## Computed minimum direct gap and effective electron mass for a set of crystals of space group Amm2 that contain oxygen

Calculations with PBE in GPAW give the minimum direct gap and effective electron mass of the 7 crystals of space group Amm2 that contain oxygen listed below. Before these calculations, all structures were relaxed with a different method, PBEsol.

| crystal | minimum direct gap (eV) | electron mass (mₑ) |
|---|---|---|
| SrTi2SnO6 | 1.9 | 0.8 |
| ZrHf3O8 | 4.5 | 0.9 |
| SrTi2PbO6 | 2.5 | 0.7 |
| BaHf2PbO6 | 3.9 | 0.9 |
| BaCaZr2O6 | 3.7 | 0.8 |
| Hf3SnO8 | 3.2 | 0.5 |
| BaSn2PbO6 | 1.8 | 0.2 |

As a rule, though not without exceptions, a larger minimum direct gap goes with a larger effective electron mass in this table. Hf3SnO8 and SrTi2SnO6 go against the tendency. With 3.2 eV against 1.9 eV, the minimum direct gap of Hf3SnO8 is larger, while its effective electron mass, 0.5 mₑ, is smaller than that of SrTi2SnO6, 0.8 mₑ. Averaged over the 3 crystals that contain hafnium, the minimum direct gap is 3.9 eV. For the remaining crystals it is 2.5 eV. The minimum direct gap ranges from 1.8 eV for BaSn2PbO6 to 4.5 eV for ZrHf3O8.

Calculations of this kind do not show whether all of these crystals can be made. Some of them exist only on paper.